For 14 crystals of space group C2/m, the formation energy and volume per atom were calculated with PBE in SIESTA 5.4.2 and are given in the table. The mean atomic mass is not a calculated result but follows from the formula.

<table>
<tr><th>crystal</th><th>mean atomic mass (u)</th><th>formation energy (eV/atom)</th><th>volume per atom (Å³)</th></tr>
<tr><td>LiTaO3</td><td>47</td><td>−2.70</td><td>12.442</td></tr>
<tr><td>CaAl2Ga2</td><td>47</td><td>−0.30</td><td>21.075</td></tr>
<tr><td>Li3GaIn2O6</td><td>35</td><td>−1.81</td><td>10.848</td></tr>
<tr><td>BaPd2As2</td><td>100</td><td>−0.80</td><td>22.070</td></tr>
<tr><td>NbAlO4</td><td>31</td><td>−2.89</td><td>12.106</td></tr>
<tr><td>In3Au5Se4</td><td>137</td><td>0.01</td><td>27.340</td></tr>
<tr><td>Ta3WO8</td><td>71</td><td>−2.43</td><td>11.796</td></tr>
<tr><td>BaAl2Ga2</td><td>66</td><td>−0.40</td><td>23.518</td></tr>
<tr><td>Na5In3O4</td><td>44</td><td>−0.91</td><td>18.919</td></tr>
<tr><td>Nb3Mo4</td><td>95</td><td>−0.12</td><td>16.745</td></tr>
<tr><td>TiO</td><td>32</td><td>−2.57</td><td>10.896</td></tr>
<tr><td>Co3Ni2Si10</td><td>38</td><td>−0.43</td><td>13.072</td></tr>
<tr><td>WMoSi4</td><td>65</td><td>−0.41</td><td>13.737</td></tr>
<tr><td>Pb2AsPS6</td><td>71</td><td>−0.20</td><td>21.919</td></tr>
</table>

The volume per atom ranges from 10.848 Å³ for Li3GaIn2O6 to 27.340 Å³ for In3Au5Se4. The formation energy mostly increases along with the volume per atom. An exception is BaPd2As2: its volume per atom is larger than that of Nb3Mo4 (22.070 Å³ against 16.745 Å³), yet its formation energy is lower (−0.80 eV/atom against −0.12 eV/atom).

PBE usually gives slightly larger volumes than are measured, which leads to densities that are slightly too low.